## Data set of substitution energy and density of states near the Fermi level for copper-doped crystals

The substitution energy and density of states near the Fermi level given here for 8 copper-doped crystals were obtained by calculation, using r2SCAN as implemented in VASP 6.6.1.

| crystal | crystal structure | defect | substitution energy (eV) | DOS within 0.4 eV of the Fermi level (states/eV per atom) |
|---|---|---|---|---|
| MnB2 | P6/mmm | Cu-doped, cell of 24 atoms | 2.61 | 0.2 |
| CrB | Cmcm | Cu-doped, cell of 24 atoms | 1.73 | 0.6 |
| MnGaCo2 | Heusler | Cu-doped, cell of 32 atoms | 0.83 | 0.7 |
| LiGa2Ni | Heusler | Cu-doped, cell of 32 atoms | 0.73 | 0.2 |
| ThNi | Pnma | Cu-doped, cell of 32 atoms | 0.57 | 0.9 |
| CaCo2As2 | I4/mmm | Cu-doped, cell of 25 atoms | 0.44 | 0.5 |
| PtRu2 | R32 | Cu-doped, cell of 24 atoms | 0.38 | 1.1 |
| MgSc | CsCl type | Cu-doped, cell of 32 atoms | -0.05 | 1.0 |

Of all crystals in the table, Cu-doped MnB2 has the highest substitution energy (2.61 eV) and Cu-doped MgSc the lowest (-0.05 eV). In most cases, a crystal whose density of states near the Fermi level is higher has a substitution energy that is lower, although there are exceptions. Not every pair follows the trend. Cu-doped CrB, whose density of states near the Fermi level is higher than that of Cu-doped LiGa2Ni (0.6 states/eV per atom versus 0.2 states/eV per atom), has a substitution energy of 1.73 eV, which is higher than the 0.73 eV found for Cu-doped LiGa2Ni. Another case is Cu-doped MnGaCo2, whose density of states near the Fermi level of 0.7 states/eV per atom is higher than the 0.5 states/eV per atom of Cu-doped CaCo2As2, while its substitution energy, 0.83 eV, is higher than the 0.44 eV of Cu-doped CaCo2As2. The defects are neutral, and their energies are for atoms exchanged with the pure elements.